# Densities of crystals of space group P-6m2

We ran PBE calculations in VASP on 8 crystals of space group P-6m2, and the table shows the resulting densities. Note on the columns: the mean atomic mass follows from the formula alone and does not depend on the calculations.

```
crystal   density (g/cm³)  mean atomic mass (u)
CuSbSe4               6.0                  83.5
Na2Hf2Cd              6.4                 103.1
Al5Ru                 4.1                  39.3
Ho3N                  7.2                 127.2
Zn2N                  5.5                  48.3
Sc2GaN3               4.5                  33.6
NaAl2                 2.1                  25.7
Rh16H                11.9                  96.9
```

Rh16H shows the highest density in this set, 11.9 g/cm³, and NaAl2 the lowest, 2.1 g/cm³. Crystals with a higher mean atomic mass mostly have a higher density as well, although the trend is not strict. Na2Hf2Cd and Rh16H break the pattern: Na2Hf2Cd has the higher mean atomic mass of the two (103.1 u versus 96.9 u), and still its density (6.4 g/cm³) is lower than that of Rh16H (11.9 g/cm³). Although the atoms of Na2Hf2Cd are heavier, it is the less dense of the two because they take up more room, with a volume per atom of 26.6 Å³ against 13.5 Å³ for Rh16H. Since density is the mean atomic mass divided by the volume per atom, this explains the difference.